Computed density and mean nearest-neighbour distance of crystals that contain boron

The table lists the density and mean nearest-neighbour distance of 9 crystals that contain boron, calculated with r2SCAN+D3(BJ) in VASP.

```
crystal          density (g/cm³)  mean nearest-neighbour distance (Å)
B6PN5 (P-6m2)               2.25                               1.5275
B6AsN5 (P-6m2)              2.73                               1.5623
GaB5AsN5 (P1)               3.04                               1.5327
InB5P2N4 (Amm2)             3.14                               1.5827
GaB3P2N2 (Cm)               3.27                               1.6302
B4SbN3 (P-6m2)              3.35                               1.7240
B4AsPN2 (P1)                3.64                               1.6211
InBAsN (P-6m2)              4.81                               2.0046
NbBSe (R-3m)                6.76                               2.2942
```

A higher density tends to go with a larger mean nearest-neighbour distance, although not in every case. GaB5AsN5 has a higher density than B6AsN5 (3.04 g/cm³ against 2.73 g/cm³), yet its mean nearest-neighbour distance is smaller, at 1.5327 Å against 1.5623 Å. NbBSe shows the highest density in the table (6.76 g/cm³), while B6PN5 shows the lowest density (2.25 g/cm³).